Calculated maximum gap near the Fermi level and maximum shift of a host atom of point defects in crystals that contain phosphorus

The table covers 17 point defects in crystals that contain phosphorus. Its columns give the maximum gap near the Fermi level and maximum shift of a host atom, as calculated with PBEsol in GPAW.

| crystal | crystal structure | defect | max. gap near the Fermi level (eV) | max. shift of a host atom (Å) |
|---|---|---|---|---|
| NaPF6 | R-3 | P vacancy, cell of 31 atoms | 5.665 | 0.453 |
| Na3AlP2 | Ibam | Na vacancy (6-fold site), cell of 23 atoms | 1.490 | 0.445 |
| AlInP2 | R3m | Li interstitial, cell of 29 atoms | 1.264 | 0.069 |
| AlInAsP | Cc | As-on-P antisite, cell of 32 atoms | 1.196 | 0.073 |
| AlIn3P4 | P-43m | P vacancy, cell of 31 atoms | 1.016 | 0.388 |
| BP | Imm2 | Li interstitial, −1.2% biaxial strain in the (110) plane, cell of 33 atoms | 0.934 | 0.059 |
| AlP | Imm2 | P-on-Al antisite, −1% biaxial strain in the (110) plane, cell of 32 atoms | 0.885 | 0.065 |
| CaZn2P2 | P-3m1 | Ca-on-Zn antisite, cell of 30 atoms | 0.824 | 0.191 |
| InP | zinc blende | P vacancy, cell of 31 atoms | 0.751 | 0.253 |
| ZnGeP2 | I-42d | P-on-Ge antisite, cell of 32 atoms | 0.732 | 0.077 |
| Na6AsPSe8 | P-4 | Na vacancy (site 1 of 4), cell of 31 atoms | 0.622 | 0.460 |
| GaAlP2 | P-4m2 | P-on-Ga antisite, cell of 32 atoms | 0.617 | 0.017 |
| NaPdPSe4 | I4/mcm | P interstitial, cell of 29 atoms | 0.490 | 2.044 |
| B2AsP | P-4m2 | B vacancy, cell of 31 atoms | 0.437 | 0.125 |
| AlIn2As2P | Imm2 | P vacancy, cell of 29 atoms | 0.435 | 0.517 |
| MnGeP2Se6 | – | Se vacancy, sheet, cell of 29 atoms | 0.266 | 0.411 |
| BeSiP2 | R3m | P interstitial, cell of 53 atoms | 0.254 | 0.186 |

Of the crystals in the table, the P interstitial in NaPdPSe4 has the largest maximum shift of a host atom, at 2.044 Å. The P-on-Ga antisite in GaAlP2 has the smallest, at 0.017 Å. These crystals show no clear trend in the maximum gap near the Fermi level with the maximum shift of a host atom. The P vacancy in NaPF6 and the Na vacancy in Na6AsPSe8 have nearly the same maximum shift of a host atom, 0.453 Å and 0.460 Å. Their maximum gap near the Fermi level differs clearly, at 5.665 eV and 0.622 eV. Averaged over the 3 crystals that contain selenium, the maximum shift of a host atom is 0.972 Å. Averaged over the others, it is 0.208 Å.